Lattice parameter a, minimum optical phonon frequency and density calculated for crystals with the antifluorite structure

Listed below are the lattice parameter a, minimum optical phonon frequency and density of 7 crystals with the antifluorite structure. The values were calculated with SIESTA at the optB88-vdW level.

| crystal | a (Å) | min. optical phonon at Γ (cm⁻¹) | density (g/cm³) |
|---|---|---|---|
| Na2Te | 7.2858 | 141.4 | 2.981 |
| K2Te | 8.1240 | 107.2 | 2.549 |
| Li2Te | 6.5618 | 259.7 | 3.326 |
| Al2Au | 6.1159 | 207.8 | 7.286 |
| Ti2Co | 5.7772 | 228.6 | 5.328 |
| Mg2Sn | 6.8065 | 176.8 | 3.524 |
| V2Co | 5.5398 | 216.5 | 6.283 |

The largest lattice parameter a is found for K2Te (8.1240 Å), the smallest for V2Co (5.5398 Å). As a general tendency, crystals whose density is higher have a smaller lattice parameter a.

One counterexample is found in Al2Au, whose density is higher than that of Ti2Co (7.286 g/cm³ against 5.328 g/cm³) while its lattice parameter a is larger (6.1159 Å against 5.7772 Å). Averaged over the 3 crystals that contain tellurium, the lattice parameter a amounts to 7.3239 Å. The average over the rest of the table is 6.0598 Å. In the series Li2Te 6.5618 Å, Na2Te 7.2858 Å, K2Te 8.1240 Å, where a single element is replaced by the next member down its group, the lattice parameter a increases at every step.